# Calculated density of states near the Fermi level, substitution energy and change in volume per atom of tin-doped crystals

Below are density of states near the Fermi level, substitution energy and change in volume per atom of 9 tin-doped crystals, calculated with LDA using CP2K 2026.2.

\begin{tabular}{lrrrrr}
\hline
crystal & crystal structure & defect & DOS within 0.4 eV of the Fermi level (states/eV per atom) & substitution energy (eV) & change in volume (\%) \\
\hline
Zr2CuSb3 & P-4m2 & Sn-doped, cell of 24 atoms & 0.6 & 0.735 & 0.11 \\
YAl2 & cubic Laves & Sn-doped, cell of 24 atoms & 0.5 & 0.000 & 1.36 \\
GeSb2Te4 & R-3m & Sn-doped, cell of 28 atoms & 0.5 & -0.409 & 1.25 \\
PbO2 & Pnma & Sn-doped, cell of 24 atoms & 0.4 & -1.857 & -1.26 \\
Al2Ni & CdI2 type & Sn-doped, cell of 27 atoms & 0.4 & 1.143 & 2.47 \\
Y2AsBr3 & P4/mmm & Sn-doped, cell of 24 atoms & 0.2 & 1.063 & 2.30 \\
Si3Ge2C & P3m1 & Sn-doped, cell of 24 atoms & 0.1 & 1.098 & 2.29 \\
SiGe2Pb & R3m & Sn-doped, cell of 28 atoms & 0.1 & -0.431 & -0.55 \\
Ge & diamond & Sn-doped, cell of 32 atoms & 0.0 & 0.251 & 1.49 \\
\hline
\end{tabular}

The substitution energy is highest for Sn-doped Al2Ni and lowest for Sn-doped PbO2, at 1.143 eV and -1.857 eV respectively. On the whole, change in volume per atom follows substitution energy: where the substitution energy is higher, the change in volume per atom tends to be larger. The trend does not hold for Sn-doped Zr2CuSb3 and Sn-doped YAl2. Although the substitution energy of Sn-doped Zr2CuSb3 is higher (0.735 eV versus 0.000 eV), its change in volume per atom is smaller (0.11 % versus 1.36 %). The energies assume neutral defects and atoms exchanged with the pure elements.